### Table of work function and surface energy for films that contain antimony

The table lists work function and surface energy for 9 films that contain antimony, calculated with r2SCAN in VASP 6.6.1.

| crystal | crystal structure | film | work function (eV) | surface energy (J/m²) |
|---|---|---|---|---|
| Zr6ZnSb2(10-10) | P-62m | 6.6 Å | 3.68 | 1.698 |
| MnRhSb(110) | half-Heusler | 8.5 Å | 4.41 | 1.212 |
| Mg2Cu2SnSb(100) | Pmn2_1 | 6.5 Å | 4.20 | 0.980 |
| InB3Sb2P2(11-20) | R3m | 5.6 Å | 5.12 | 0.796 |
| SrCu2Sb2(110) | P4/nmm | 4.5 Å | 3.93 | 0.591 |
| Hf2AlPt2Sb(110) | I-42d | 8.8 Å | 4.12 | 1.940 |
| BaSrCa2Sb2O(100) | I4mm | 12.0 Å | 3.00 | 0.965 |
| TaFeSb(110) | half-Heusler | 8.3 Å | 4.19 | 2.212 |
| RhSb2(001) | P2_1/c | 9.0 Å | 4.63 | 0.941 |

Of all entries, InB3Sb2P2(11-20) reaches the largest work function (5.12 eV), while BaSrCa2Sb2O(100) has the smallest (3.00 eV). The work function and the surface energy do not follow each other in any clear way here. Similar work function does not mean similar surface energy: Mg2Cu2SnSb(100) and Hf2AlPt2Sb(110) have 4.20 eV and 4.12 eV, yet 0.980 J/m² and 1.940 J/m².